Below are the minimum direct gaps of 10 crystals of three elements. They were calculated, not measured. The method was AM05, and the program was Quantum ESPRESSO. Each crystal structure was first relaxed with PBEsol. The present values were calculated afterwards. Unlike the other columns, the mean atomic mass is fixed by the formula.

| crystal | structure | mean atomic mass (u) | minimum direct gap (eV) |
|---|---|---|---|
| Mg5ZnSe6 | C2/m | 55 | 1.3 |
| LaAlO3 | cubic perovskite | 43 | 3.5 |
| GaCuO2 | P6_3/mmc | 41 | 1.7 |
| Ga2AsP | P-4m2 | 61 | 1.0 |
| TiSiO4 | P2_1 | 23 | 4.2 |
| NaNbS2 | P6_3/mmc | 45 | 1.4 |
| Mg3ZnO4 | R-3m | 25 | 3.3 |
| BiFeO3 | R3c | 63 | 0.9 |
| TlAgI2 | I4/mcm | 142 | 1.3 |
| Y2SeO2 | P-3m1 | 58 | 2.5 |

- In most pairs of crystals, the one with the larger minimum direct gap has the lower mean atomic mass.
- Y2SeO2 and NaNbS2 go against this tendency. Y2SeO2 has the larger minimum direct gap, 2.5 eV against 1.4 eV. Yet its mean atomic mass is higher, 58 u against 45 u.
- Taken together, the 6 crystals that contain oxygen average 2.7 eV in minimum direct gap. The remaining crystals average 1.2 eV.
- No crystal in the table exceeds the minimum direct gap of TiSiO4, which is 4.2 eV. None falls below that of BiFeO3, which is 0.9 eV.